**Results for crystals of space group P4_12_12: density and volume per atom**

This table contains density and volume per atom of 12 crystals of space group P4_12_12, computed at the PET-OMat-S level with UPET. Unlike the other columns, the mean atomic mass follows from the formula alone.

| crystal | density (g/cm³) | mean atomic mass (u) | volume per atom (Å³) |
|---|---|---|---|
| TeO2 | 5.6 | 53 | 15.76 |
| HgP4 | 5.0 | 65 | 21.58 |
| SnF2 | 4.5 | 52 | 19.40 |
| SeO2 | 3.8 | 37 | 16.28 |
| CdP4 | 3.7 | 47 | 21.00 |
| GeO2 | 3.7 | 35 | 15.74 |
| ZnP2 | 3.5 | 42 | 20.21 |
| ZnP4 | 3.4 | 38 | 18.57 |
| NaFeO2 | 3.1 | 28 | 14.62 |
| CO2 | 3.1 | 15 | 7.82 |
| LiAlO2 | 2.6 | 16 | 10.73 |
| SiO2 | 2.2 | 20 | 15.29 |

The volume per atom is largest for HgP4 and smallest for CO2, with values of 21.58 Å³ and 7.82 Å³ respectively. Where the volume per atom is larger, the mean atomic mass is usually higher too.

One exception is given by ZnP2 and TeO2, with values of volume per atom of 20.21 Å³ and 15.76 Å³ and values of mean atomic mass of 42 u and 53 u. Here the crystal with the larger volume per atom, ZnP2, has the lower mean atomic mass. A mean volume per atom of 13.75 Å³ is found for the 7 crystals that contain oxygen. For the others, the mean is 20.15 Å³. The volume per atom increases steadily down the group in the series CO2 7.82 Å³, SiO2 15.29 Å³, GeO2 15.74 Å³, in which only one element is varied.